The following values of the bulk modulus and shear modulus refer to 14 crystals that contain zirconium and were obtained from SevenNet-l3i5 calculations performed with SevenNet.

```
crystal       structure  bulk modulus (GPa)  shear modulus (GPa)
Zr3Ti3In2C2        P4mm              138.82                 55.8
Ba2ZrTiO6         Fm-3m              156.30                 91.2
ZrW3Si5              Cm              183.29                 58.0
Zr3HfNbN5          Imm2              264.28                111.4
Zr2HfTi2N5         R-3m              243.02                124.2
Zr4TiO10           R-3m              234.89                 85.5
Zr3Hf3AlPb          R-3              100.73                 23.4
ZrCrSb2           P-3m1               62.17                 28.8
ScZr2Hf2AlN2       P3m1              130.11                 48.1
ZrAl2PbO6         P-3m1              143.09                 49.1
Zr2V2C3N           R-3m              248.75                137.6
Zr4Ti4Ag3Hg        I4mm              102.66                 29.9
Zr3Hf3Ti2O16         C2              180.80                 49.7
Zr2TeN             Pmm2              125.60                 29.4
```

Taken as a whole, the data suggest that a higher bulk modulus is usually accompanied by a higher shear modulus. An exception is ZrW3Si5 compared with Ba2ZrTiO6: its bulk modulus is higher, 183.29 GPa against 156.30 GPa, yet its shear modulus, 58.0 GPa, is lower than the 91.2 GPa of Ba2ZrTiO6. The 5 crystals that contain nitrogen have a mean bulk modulus of 202.35 GPa, against 144.75 GPa for the remaining entries.